**Volume per atom, formation energy and density of crystals that contain hafnium**

For 18 crystals that contain hafnium, the table reports volume per atom, formation energy and density as obtained from calculations with PBE. These calculations were carried out in Quantum ESPRESSO 7.5. The mean atomic mass is not a calculated result. It follows directly from the chemical formula. Compared with measurement, PBE usually yields slightly larger volumes. This makes the densities slightly too low.

```
crystal             volume per atom (Å³)  formation energy (eV/atom)  mean atomic mass (u)  density (g/cm³)
NaHf2CuSe5 (Cmcm)                  24.42                       −1.17                  93.2              6.3
Hf4NbN5 (I4/mmm)                   11.55                       −1.59                  87.7             12.6
HfWN2 (Ama2)                       11.05                       −0.95                  97.6             14.7
ZrHf4Pb5O15 (Cmm2)                 14.70                       −2.54                  83.2              9.4
HfTaSi4 (F222)                     15.37                       −0.48                  78.6              8.5
HfTi3As3C (R3m)                    16.13                       −0.75                  69.9              7.2
HfTaNb4N6 (P3m1)                   10.96                       −1.19                  67.9             10.3
ZrHf3Ni7Ge6 (R-3m)                 14.63                       −0.58                  86.7              9.8
Sc2Hf2InN5 (R-3m)                  13.13                       −1.47                  63.2              8.0
La2Hf2O7 (Fd-3m)                   14.45                       −3.58                  67.9              7.8
ZrHf2N2 (R3m)                      14.22                       −1.45                  95.2             11.1
HfMo2Si2 (I4/mmm)                  16.45                       −0.30                  85.3              8.6
Hf2TiSnO8 (P2)                     13.67                       −2.90                  54.3              6.6
HfPbS3 (Pnma)                      25.00                       −1.17                  96.4              6.4
Sr4HfO6 (R-3c)                     16.06                       −2.96                  56.8              5.9
Hf4WN5 (I4/mmm)                    11.44                       −1.33                  96.8             14.1
ZrHfMo4N6 (P3m1)                   10.74                       −0.69                  61.5              9.5
Hf5CN4 (R-3m)                      11.90                       −1.60                  96.0             13.4
```

- HfPbS3 shows the largest volume per atom in the table, with 25.00 Å³. ZrHfMo4N6 lies at the other end, with 10.74 Å³.
- The data show a tendency for the volume per atom and the density to move in opposite directions. A crystal with a larger volume per atom mostly has a lower density.
- A counterexample is found in HfMo2Si2 and Hf2TiSnO8. With 16.45 Å³ against 13.67 Å³, HfMo2Si2 has the larger volume per atom. With 8.6 g/cm³ against 6.6 g/cm³, its density is still higher than that of Hf2TiSnO8.
- A larger volume per atom lowers density, and a heavier mean atomic mass raises it. For HfMo2Si2 the second effect dominates, with 85.3 u against 54.3 u for Hf2TiSnO8. It is therefore denser than Hf2TiSnO8.
- The volume per atom is almost identical for HfWN2 (11.05 Å³) and HfTaNb4N6 (10.96 Å³). The density, by contrast, is 14.7 g/cm³ for HfWN2 and 10.3 g/cm³ for HfTaNb4N6.